Below are estimated Vickers hardness and density for 12 crystals that contain arsenic. All values come from MACE-MPA-0 calculations run in MACE.

<table>
<tr><th>crystal</th><th>structure</th><th>estimated Vickers hardness (GPa)</th><th>density (g/cm³)</th></tr>
<tr><td>In3SbAs2</td><td>Cm</td><td>2.7</td><td>5.356</td></tr>
<tr><td>AlGa2In2As5</td><td>Cm</td><td>3.9</td><td>4.940</td></tr>
<tr><td>Ga5As4P</td><td>Cm</td><td>5.5</td><td>4.895</td></tr>
<tr><td>AlGa3InAs4N</td><td>Cm</td><td>4.7</td><td>5.109</td></tr>
<tr><td>AlIn2SbAs2</td><td>P3m1</td><td>3.2</td><td>4.981</td></tr>
<tr><td>AlGaIn4As6</td><td>Cm</td><td>3.5</td><td>5.042</td></tr>
<tr><td>Al2Ga4SbAs5</td><td>P3m1</td><td>4.6</td><td>4.678</td></tr>
<tr><td>AlGa3In2AsP5</td><td>Cm</td><td>5.4</td><td>4.157</td></tr>
<tr><td>Al4SbAsP2</td><td>Cm</td><td>5.1</td><td>3.278</td></tr>
<tr><td>In6As3P2N</td><td>P31m</td><td>3.5</td><td>5.318</td></tr>
<tr><td>Ga3As2P</td><td>Imm2</td><td>6.0</td><td>4.768</td></tr>
<tr><td>In3AsP2</td><td>Imm2</td><td>3.9</td><td>4.832</td></tr>
</table>

Estimated Vickers hardness and density mostly change in opposite directions, with higher estimated Vickers hardnesses going along with lower densities. Compare Ga5As4P and Al2Ga4SbAs5. With 5.5 GPa, the estimated Vickers hardness of Ga5As4P is higher than the 4.6 GPa of Al2Ga4SbAs5, yet its density, 4.895 g/cm³, is higher than 4.678 g/cm³. Crystals that contain indium, 8 in number, average 4.967 g/cm³ in density, compared with 4.405 g/cm³ for the rest.